Calculated density of states near the Fermi level and work function of films with (010) faces

For 17 films with (010) faces, the table reports the density of states near the Fermi level and work function. All entries come from PBEsol calculations that we run in CP2K. We relax all crystal structures with r2SCAN before these calculations.

```
crystal         crystal structure    film  DOS within 0.2 eV of the Fermi level (states/eV per atom)  work function (eV)
NbWMo(010)                   Fmm2   6.8 Å                                                       1.05                4.87
Ta2WMo2(010)                 Fmmm   9.1 Å                                                       0.73                4.92
NiPdGe2(010)               P2_1/m   3.5 Å                                                       0.68                4.80
HfTiC(010)                   Cmmm  15.3 Å                                                       0.65                3.53
Mo2Si3Ge(010)                Amm2   4.6 Å                                                       0.64                4.39
Hf4CN3(010)                  C2/m   4.8 Å                                                       0.55                3.61
BaN2(010)                    C2/c   8.7 Å                                                       0.54                1.81
ZrHfTiN3(010)                Imm2   4.4 Å                                                       0.51                2.55
HfTiSi2(010)               P2_1/m   5.5 Å                                                       0.50                4.03
ZrHf2TiN4(010)               C2/m   4.7 Å                                                       0.48                3.37
Ta5NbC3N3(010)               Amm2   9.1 Å                                                       0.43                4.54
TaNbC2(010)                  C2/m   6.3 Å                                                       0.41                4.28
Zr2HfN3(010)                 Immm   4.5 Å                                                       0.38                2.61
NiPdSi2(010)                 Pmmn   8.2 Å                                                       0.32                4.87
Pd5PtSi3(010)                Amm2   5.6 Å                                                       0.30                4.76
Lu2AlGaB8(010)               Amm2  13.8 Å                                                       0.27                4.25
La5As4P(010)                 Immm   6.1 Å                                                       0.05                3.53
```

Ta2WMo2(010) has the largest work function in the table (4.92 eV), and BaN2(010) has the smallest work function (1.81 eV). The entries do not reveal a consistent dependence of the work function on the density of states near the Fermi level. The 3 crystals that contain zirconium have a mean work function of 2.84 eV, and the remaining ones a mean work function of 4.16 eV.